The table lists ionisation energy and band gap for 8 films that contain silicon, calculated with PBEsol in VASP. Atomic positions and cells were first relaxed with PBE.

| crystal | crystal structure | film | ionisation energy (eV) | band gap (eV) |
|---|---|---|---|---|
| SiGe(110) | zinc blende | 7.9 Å, H-capped | 4.580 | 1.168 |
| Si3Ge(11-20) | R3m | 7.8 Å, H-capped | 4.669 | 1.112 |
| SiGe2Sn(110) | I-42d | 6.3 Å, H-capped | 4.694 | 1.170 |
| Si5Ge2C(100) | I-4 | 10.5 Å | 4.873 | 0.421 |
| SiC(10-10) | wurtzite | 8.0 Å, H-capped | 4.952 | 2.838 |
| SnSiO4(110) | I4_1/amd | 11.6 Å | 7.934 | 1.700 |
| SiO2(010) | Pna2_1 | 7.1 Å | 8.088 | 3.465 |
| SiGeO4(001) | P2_1/c | 4.7 Å | 8.287 | 3.960 |

SiGeO4(001) has the highest ionisation energy in the table, 8.287 eV, and SiGe(110) the lowest, 4.580 eV. A larger band gap is mostly found in crystals whose ionisation energy is higher. Si5Ge2C(100) does not fit this trend. Its ionisation energy is higher than that of SiGe(110) (4.873 eV against 4.580 eV), yet its band gap is smaller (0.421 eV against 1.168 eV). Mean ionisation energy: 8.103 eV for the 3 crystals that contain oxygen, 4.754 eV for the rest. The ionisation energy barely separates Si5Ge2C(100) from SiC(10-10) (4.873 eV, 4.952 eV). The band gap does: 0.421 eV for Si5Ge2C(100), 2.838 eV for SiC(10-10).